Crystals that contain oxygen: minimum direct gaps

Listed below are the minimum direct gaps of 13 crystals that contain oxygen. The numbers come from calculations with WC as the method and GPAW 26.7.0 as the code. The geometries come from a prior relaxation with r2SCAN, a method other than the one used for the properties. Unlike the other columns, the mean atomic mass needs no calculation. It is fixed by the chemical formula.

| crystal | structure | mean atomic mass (u) | minimum direct gap (eV) |
|---|---|---|---|
| Sr2HgB2O6 | R-3m | 44.86 | 1.445 |
| LaLuAl2O6 | P-3m1 | 46.38 | 3.635 |
| MgHfO3 | R-3 | 50.16 | 4.943 |
| Li5AlO4 | Pmmn | 12.57 | 5.045 |
| Y2ScCu3O6 | C2/m | 42.45 | 2.512 |
| Y2ScAu3O6 | C2/m | 75.81 | 2.334 |
| ZrGe3O8 | C2/m | 36.43 | 1.922 |
| ZrSnPb2O6 | P4/mmm | 72.03 | 2.351 |
| BaNaTiNbO6 | F-43m | 39.71 | 1.639 |
| SrCaZrHfO6 | F-43m | 49.34 | 3.444 |
| LuTa2AlO8 | P2 | 57.65 | 3.858 |
| Y2ScAg3O6 | C2/m | 53.53 | 2.379 |
| Mg2As2O7 | C2/m | 28.22 | 3.484 |

In these data the mean atomic mass does not follow the minimum direct gap in any evident way. If only the 3 crystals that contain aluminium are taken, the mean minimum direct gap is 4.179 eV. For the crystals that remain it is 2.645 eV.

The calculations describe each crystal as given, but they do not tell whether all of them can be made. Some of them exist only on paper.